**Results for crystals of space group P4/mmm: Fermi velocity and density of states near the Fermi level**

We consider 12 crystals of space group P4/mmm. Their Fermi velocity and density of states near the Fermi level were computed in FLEUR at the WC level and are listed below. The crystal structures had been relaxed beforehand with LDA. The mean atomic mass is not a result of the calculations. It follows directly from the formula.

| crystal | mean Fermi velocity (×10⁵ m/s) | DOS within 0.2 eV of the Fermi level (states/eV per atom) | mean atomic mass (u) |
|---|---|---|---|
| AlCuPt2 | 6.03 | 0.181 | 120.17 |
| Al2CoIr | 3.47 | 0.356 | 76.28 |
| Zr2HfFe | 3.15 | 1.153 | 104.20 |
| HfTi2Fe | 3.04 | 1.044 | 82.52 |
| Al2CoCu | 4.52 | 0.465 | 44.11 |
| Al2CoRu | 3.86 | 0.555 | 53.49 |
| Sc2HfFe | 2.65 | 1.015 | 81.06 |
| SeS | 14.57 | 0.478 | 55.52 |
| MnRh | 4.91 | 1.003 | 78.92 |
| In2CoNi | 4.67 | 0.551 | 86.82 |
| HfTa2Fe | 3.86 | 0.828 | 149.06 |
| Fe2CoNi | 2.36 | 1.411 | 57.33 |

An inverse trend is visible. Crystals with a higher Fermi velocity mostly show a lower density of states near the Fermi level. MnRh is an exception. Its Fermi velocity is higher than that of Al2CoIr (4.91 ×10⁵ m/s against 3.47 ×10⁵ m/s). Yet its density of states near the Fermi level, 1.003 states/eV per atom, is higher than that of Al2CoIr, 0.356 states/eV per atom. On average, the Fermi velocity is 3.01 ×10⁵ m/s for the 5 crystals that contain iron, and 6.00 ×10⁵ m/s for the rest.